Here we compare density, volume per atom and density of states near the Fermi level for 13 crystals that contain yttrium. The values come from calculations with r2SCAN, run in VASP. The formula fixes the mean atomic mass. It is not an output of the calculations.

```
crystal       structure  density (g/cm³)  volume per atom (Å³)  mean atomic mass (u)  DOS within 0.2 eV of the Fermi level (states/eV per atom)
Y2FeCo3B4          C222              6.3                 11.89                    45                                                       0.37
YCoC2              Amm2              6.0                 11.95                    43                                                       0.36
BaYCu2O5         P4/mmm              6.5                 12.34                    48                                                       0.44
YMg2AsC            P4mm              4.0                 18.70                    45                                                       0.06
YAl3         Cu3Au type              3.7                 19.08                    42                                                       0.29
YAgSi             P-62m              6.2                 19.98                    75                                                       0.13
Y4Zn2CuIr          R-3m              7.2                 21.37                    93                                                       0.49
YPtSn      half-Heusler              9.2                 24.18                   134                                                       0.95
Y2Mg3Cd5           Amm2              5.6                 24.23                    81                                                       0.49
YTl           CsCl type              9.0                 26.93                   147                                                       0.65
Y6SnPb           P4/mmm              6.2                 28.67                   107                                                       1.55
YIn3Te4            I422              6.6                 29.58                   118                                                       0.40
YSe         zinc blende              4.3                 32.38                    84                                                       0.54
```

In most cases, the mean atomic mass is higher when the density of states near the Fermi level is higher. This is a tendency, not a law. YSe goes against this. Its density of states near the Fermi level is higher than that of YIn3Te4, 0.54 states/eV per atom against 0.40 states/eV per atom. Yet its mean atomic mass is lower: 84 u against 118 u. Of all the crystals here, Y6SnPb has the highest density of states near the Fermi level. Its value is 1.55 states/eV per atom. The lowest density of states near the Fermi level is that of YMg2AsC, 0.06 states/eV per atom.